# Results for crystals of space group Cm: mean nearest-neighbour distance, formation energy and band gap

Each row of the table is one of 17 crystals of space group Cm, with its mean nearest-neighbour distance, formation energy and band gap as obtained from PBEsol+D3(BJ) calculations in SIESTA.

```
crystal      mean nearest-neighbour distance (Å)  formation energy (eV/atom)  band gap (eV)
In5Sb2As3                                   2.66                      -0.080          0.000
AlGa6As5N2                                  2.19                      -0.300          0.000
GaIn4Sb3As2                                 2.62                      -0.065          0.000
GaIn4Sb2As3                                 2.60                      -0.098          0.000
SnSeS                                       2.63                      -0.518          0.261
In7As3P4                                    2.55                      -0.132          0.375
Cd2HgSeS2                                   2.51                      -0.531          0.490
Cd4TeSeS2                                   2.56                      -0.487          0.564
Cd4Te3Se                                    2.71                      -0.275          0.593
ZnHgS2                                      2.39                      -0.568          0.711
Al5Sb2As3                                   2.49                      -0.225          1.022
Al2SeS                                      2.35                      -0.790          1.030
AlGa6As5P2                                  2.40                      -0.317          1.160
Zn6Cd2SeS7                                  2.34                      -0.740          1.689
Al2InN3                                     1.93                      -1.147          1.767
Zn2Al3InO8                                  1.91                      -2.366          2.307
In2SiGeO7                                   1.78                      -2.057          2.320
```

Across most of the table, the crystals with a larger band gap are the ones with a lower formation energy. SnSeS and Al5Sb2As3 are one counterexample. The band gap of Al5Sb2As3 (1.022 eV) is larger than that of SnSeS (0.261 eV), but the formation energy of Al5Sb2As3 (-0.225 eV/atom) is higher than that of SnSeS (-0.518 eV/atom). The 3 crystals that contain zinc have a mean band gap of 1.569 eV, against 0.684 eV for the rest.